All values in this table were calculated with PBE, using SIESTA. It covers the degree of spin polarisation near the Fermi level, density of states near the Fermi level and net spin moment per atom of 7 crystals that contain ruthenium. All calculations used structures previously relaxed at the PBEsol level.

| crystal | degree of spin polarisation (%) | DOS within 0.2 eV of the Fermi level (states/eV per atom) | net moment per atom (μB) |
|---|---|---|---|
| Co3Ni3Ru2 (P-4m2) | 7.7 | 1.538 | 0.83 |
| IrRu (Cmmm) | 23.2 | 1.477 | 0.44 |
| CoNi4Ru3 (P2/m) | 24.9 | 1.453 | 0.39 |
| CoNiRu (I4mm) | 4.1 | 1.412 | 0.44 |
| Sr2RuSnO6 (I4/m) | 99.9 | 0.482 | 0.20 |
| SrRuO3 (Imma) | 38.1 | 0.411 | 0.37 |
| Sr2TiRuO6 (I4/m) | 66.3 | 0.253 | 0.20 |

Crystals with a larger net spin moment per atom generally had a lower degree of spin polarisation near the Fermi level. The trend did not hold for Co3Ni3Ru2 compared with CoNiRu. Although Co3Ni3Ru2 had the larger net spin moment per atom (0.83 μB versus 0.44 μB), its degree of spin polarisation near the Fermi level (7.7 %) was higher than that of CoNiRu (4.1 %).